The table lists the transverse speed of sound, formation energy, bulk modulus and density of 11 crystals that contain molybdenum, calculated with SevenNet-0 in SevenNet.

```
crystal                transverse speed of sound (km/s)  formation energy (eV/atom)  bulk modulus (GPa)  density (g/cm³)
TiMoN2 (Pmm2)                                      4.10                     -1.0120                 377             7.13
W2MoN3 (Imm2)                                      2.69                     -0.2866                 355            13.47
ZrHfMo2N4 (Pmm2)                                   3.06                     -0.9512                 301             9.68
NbRe2Mo (C2/m)                                     1.69                     -0.1152                 295            14.53
HfMoCN (I-4m2)                                     2.86                     -0.7835                 259            11.03
Ti2Mo2SiC3 (P6_3/mmc)                              2.95                     -0.4996                 221             6.21
TaWMoP3 (R3)                                       2.52                     -0.6662                 216            10.25
TaWMoSi6 (Cm)                                      2.78                     -0.4603                 200             8.27
Nb2Mn3Mo (R-3m)                                    2.18                     -0.1459                 196             8.55
TiNi2MoSi2 (Pmc2_1)                                2.73                     -0.7375                 188             6.76
TaNbMoP3 (R3)                                      2.96                     -0.8242                 186             8.24
```

NbRe2Mo has the highest formation energy, -0.1152 eV/atom, and TiMoN2 the lowest, -1.0120 eV/atom. A higher transverse speed of sound tends to go with a lower formation energy. Ti2Mo2SiC3 and TiNi2MoSi2 run against this: Ti2Mo2SiC3 has the higher transverse speed of sound (2.95 km/s against 2.73 km/s), yet its formation energy is higher (-0.4996 eV/atom against -0.7375 eV/atom). TaWMoSi6 and TaWMoP3 also run against the tendency, since the transverse speed of sound is higher for TaWMoSi6 (2.78 km/s against 2.52 km/s) but the formation energy of TaWMoSi6 (-0.4603 eV/atom) is higher than that of TaWMoP3 (-0.6662 eV/atom). For W2MoN3, transverse speed of sound 2.69 km/s and formation energy -0.2866 eV/atom, for TiNi2MoSi2, 2.73 km/s and -0.7375 eV/atom: close in transverse speed of sound, clearly apart in formation energy.